Crystals of space group R3m that contain oxygen and their volume per atom, elastic constant C11 and maximum zone-centre phonon frequency without LO shift

Calculations with PBEsol in VASP 6.6.1 gave the volume per atom, elastic constant C11 and maximum zone-centre phonon frequency without LO shift of 13 crystals of space group R3m that contain oxygen. The table shows the results.

\begin{tabular}{lrrr}
\hline
crystal & volume per atom (Å³) & C11 (GPa) & max. phonon at Γ, no LO shift (cm⁻¹) \\
\hline
CsNO3 & 20.5 & 29.11 & 1373 \\
RbIO3 & 17.9 & 56.53 & 703 \\
RbBrO3 & 17.6 & 44.54 & 772 \\
RbClO3 & 17.3 & 39.39 & 899 \\
YAsO3 & 17.2 & 148.91 & 730 \\
LiBrO3 & 15.8 & 58.40 & 799 \\
CaZnO2 & 14.5 & 139.46 & 536 \\
ScInCdO4 & 13.7 & 210.17 & 575 \\
HfTiPb2O6 & 13.1 & 256.34 & 809 \\
KNbO3 & 12.8 & 240.99 & 568 \\
AlGaHgO4 & 11.4 & 223.36 & 670 \\
Li2Mg2CO & 11.3 & 151.30 & 616 \\
Zn3CdSiSnO8 & 11.2 & 215.57 & 748 \\
\hline
\end{tabular}

The elastic constant C11 ranges from 29.11 GPa for CsNO3 to 256.34 GPa for HfTiPb2O6. The volume per atom and the elastic constant C11 tend to move in opposite directions. A larger volume per atom usually goes with a lower elastic constant C11.

An exception is HfTiPb2O6. Its volume per atom of 13.1 Å³ is larger than the 11.3 Å³ of Li2Mg2CO. Its elastic constant C11 of 256.34 GPa is higher than the 151.30 GPa of Li2Mg2CO. RbIO3 likewise goes against the tendency when set beside RbClO3. Its volume per atom of 17.9 Å³ exceeds the 17.3 Å³ of RbClO3. However, the elastic constant C11 of RbIO3 is higher: 56.53 GPa, against 39.39 GPa for RbClO3. Crystals that contain rubidium number 3. On average their elastic constant C11 is 46.82 GPa, against 167.36 GPa for the others.